Calculations with HISS in the unnamed code were carried out for 8 crystals of two elements. The table lists the resulting band gaps. Before these calculations, all structures were relaxed with HSE06. Unlike the other columns, the mean atomic mass came directly from the composition.

| crystal | band gap (eV) | mean atomic mass (u) |
|---|---|---|
| HfSe2 (P4_2/nmc) | 1.1 | 112.14 |
| HfS2 (P4_2/nmc) | 1.8 | 80.87 |
| HfO2 (P4_2/nmc) | 7.2 | 70.16 |
| MgS (rock salt) | 4.4 | 28.18 |
| MgS (wurtzite) | 5.1 | 28.18 |
| MgS (NiAs type) | 5.1 | 28.18 |
| MgS (zinc blende) | 5.1 | 28.18 |
| MgF2 (rutile) | 10.7 | 20.77 |

The band gap ranged from 1.1 eV for HfSe2 to 10.7 eV for MgF2. Crystals with a larger band gap generally had a lower mean atomic mass. The trend did not hold for HfO2 compared with MgS (rock salt). Although HfO2 had the larger band gap (7.2 eV versus 4.4 eV), its mean atomic mass (70.16 u) was higher than that of MgS (rock salt) (28.18 u). In the series HfO2 7.2 eV, HfS2 1.8 eV, HfSe2 1.1 eV, where one element moved down a group, the band gap fell at each step. Averaged over the 5 crystals that contain magnesium, the band gap was 6.1 eV. For the rest it was 3.4 eV.